Crystals that contain gallium: calculated mean nearest-neighbour distance, density of states near the Fermi level and formation energy

The mean nearest-neighbour distance, density of states near the Fermi level and formation energy reported here for 11 crystals that contain gallium are calculated values. I obtained them with PBEsol, as implemented in VASP 6.6.1, and list them in the table. The mean atomic mass is given for reference and comes from the chemical formula, not from any calculation.

```
crystal,mean nearest-neighbour distance (Å),DOS within 0.2 eV of the Fermi level (states/eV per atom),mean atomic mass (u),formation energy (eV/atom)
Ga2BC2 (I4/mmm),1.691,0.152,35,0.70
GaBiH6 (Fm-3m),1.784,0.110,36,0.34
GaBSb2 (R3m),2.376,0.065,81,0.30
GaIn2Sb2N (P3m1),2.412,0.204,93,0.19
AlGa2BSb4 (R3m),2.508,0.040,83,0.13
Ga2CuSnN4 (P-6m2),1.981,0.212,47,0.08
Ga3SbP4 (I-42m),2.389,0.298,57,-0.08
Ga4SbAs2P3 (R3m),2.408,0.240,64,-0.15
GaSe (zinc blende),2.626,0.805,74,-0.16
ScTaGa2 (Pmm2),2.809,0.707,91,-0.23
V2Ga (I4/mmm),2.553,0.905,57,-0.23
```

I observe a general tendency for the density of states near the Fermi level to be lower in crystals whose formation energy is higher, with some exceptions. This does not hold for Ga2BC2 and AlGa2BSb4. Although Ga2BC2 has the higher formation energy (0.70 eV/atom against 0.13 eV/atom), its density of states near the Fermi level (0.152 states/eV per atom) is higher than that of AlGa2BSb4 (0.040 states/eV per atom).